Surface energy, mean nearest-neighbour distance and work function in a set of films with (10-10) faces

Below are the surface energy, mean nearest-neighbour distance and work function of 9 films with (10-10) faces. We calculated them with PBE, using VASP.

| crystal | crystal structure | film | surface energy (J/m²) | mean nearest-neighbour distance (Å) | work function (eV) |
|---|---|---|---|---|---|
| Ru(10-10) | hcp | 9.4 Å | 3.0 | 2.62 | 4.758 |
| ZrHf2CN2(10-10) | P-3m1 | 8.4 Å | 2.7 | 2.14 | 3.819 |
| TaN(10-10) | P-62m | 7.6 Å | 2.7 | 2.09 | 4.301 |
| ZrTiN2(10-10) | R-3m | 3.6 Å | 2.5 | 2.05 | 3.697 |
| Al3Ni2(10-10) | P-3m1 | 7.0 Å | 2.1 | 2.38 | 4.527 |
| RbC8(10-10) | P6/mmm | 4.3 Å | 1.8 | 1.48 | 4.238 |
| Pd(10-10) | hcp | 4.8 Å | 1.3 | 2.70 | 5.237 |
| CrSe(10-10) | NiAs type | 6.5 Å | 0.4 | 2.62 | 4.553 |
| CuSe(10-10) | NiAs type | 6.7 Å | 0.3 | 2.52 | 5.353 |

CuSe(10-10) has the largest work function in the table, at 5.353 eV. ZrTiN2(10-10) has the smallest work function, at 3.697 eV. Here work function and mean nearest-neighbour distance mostly rise together. A larger work function usually comes with a larger mean nearest-neighbour distance. CuSe(10-10) and Ru(10-10) break the pattern. With 5.353 eV against 4.758 eV, CuSe(10-10) has the larger work function. Its mean nearest-neighbour distance of 2.52 Å is smaller than the 2.62 Å of Ru(10-10). TaN(10-10) has a work function of 4.301 eV, and RbC8(10-10) one of 4.238 eV. That is nearly the same. Yet the mean nearest-neighbour distance is 2.09 Å for TaN(10-10) and 1.48 Å for RbC8(10-10).